Calculated Young's modulus, bulk modulus, formation energy and mean nearest-neighbour distance of crystals of space group C2/m

The table lists Young's modulus, bulk modulus, formation energy and mean nearest-neighbour distance for 11 crystals of space group C2/m. All values were obtained from PET-MAD-S 1.6+D3(BJ) calculations in UPET 0.3.1.

| crystal | Young's modulus (GPa) | bulk modulus (GPa) | formation energy (eV/atom) | mean nearest-neighbour distance (Å) |
|---|---|---|---|---|
| BiBr3 | 16.66 | 12.02 | -1.039 | 2.872 |
| Sb4Te3S3 | 43.95 | 29.44 | -0.192 | 2.766 |
| Bi2Sb2Te3Se3 | 45.61 | 32.75 | -0.293 | 2.893 |
| Rb5KF6 | 39.67 | 33.86 | -2.956 | 2.730 |
| Bi6Te3Se4S2 | 45.80 | 33.95 | -0.366 | 2.870 |
| Bi2Sb4Te3Se6 | 47.29 | 35.67 | -0.261 | 2.865 |
| MoTeSe | 65.37 | 36.33 | -0.519 | 2.587 |
| Bi2Sb2Se5S | 54.00 | 37.66 | -0.377 | 2.821 |
| TiSn4S10 | 56.21 | 38.23 | -0.783 | 2.524 |
| Zn2Cd2SiGeS8 | 72.00 | 83.57 | -0.668 | 2.366 |
| ScBiN2 | 244.70 | 149.72 | -0.688 | 2.267 |

Across the set, mean nearest-neighbour distance spans 2.267 Å (ScBiN2) to 2.893 Å (Bi2Sb2Te3Se3). In general, bulk modulus falls as mean nearest-neighbour distance rises in this set.

Compared with Sb4Te3S3, Bi6Te3Se4S2 has a larger mean nearest-neighbour distance (2.870 Å versus 2.766 Å) and yet a higher bulk modulus (33.95 GPa versus 29.44 GPa). An additional deviation involves Bi2Sb4Te3Se6 and Rb5KF6. Despite a larger mean nearest-neighbour distance of 2.865 Å against 2.730 Å for Rb5KF6, Bi2Sb4Te3Se6 has a bulk modulus of 35.67 GPa, which is higher than the value of 33.86 GPa for Rb5KF6.